Below are 7 crystals of four elements with their volume per atom, elastic constant C33 and elastic constant C12, calculated with MACE-MPA-0 using MACE 0.3.16.

```
crystal,volume per atom (Å³),C33 (GPa),C12 (GPa)
AlInBiAs (P3m1),30.8,76.64,31.33
Li2TaOsS6 (R3),18.2,81.50,32.90
MgCd3Se2S2 (P3m1),27.5,77.66,39.22
KLaRu2S6 (P4/mmm),20.7,174.47,68.16
BaSi3GeO9 (P-6c2),13.4,233.35,69.54
LiSn2BiO6 (R3),13.0,158.62,87.50
La2LuAlO6 (R3),14.0,169.77,123.17
```

Of all entries, AlInBiAs has the largest volume per atom (30.8 Å³) and LiSn2BiO6 the smallest volume per atom (13.0 Å³). As a rule, a higher elastic constant C12 comes with a smaller volume per atom here, with some exceptions.

The tendency does not hold for MgCd3Se2S2 and Li2TaOsS6. With 39.22 GPa, MgCd3Se2S2 has a higher elastic constant C12 than Li2TaOsS6 (32.90 GPa), while its volume per atom, 27.5 Å³, is larger than that of Li2TaOsS6 (18.2 Å³). Averaged over the 3 crystals that contain oxygen, the volume per atom is 13.5 Å³. For the others it is 24.3 Å³.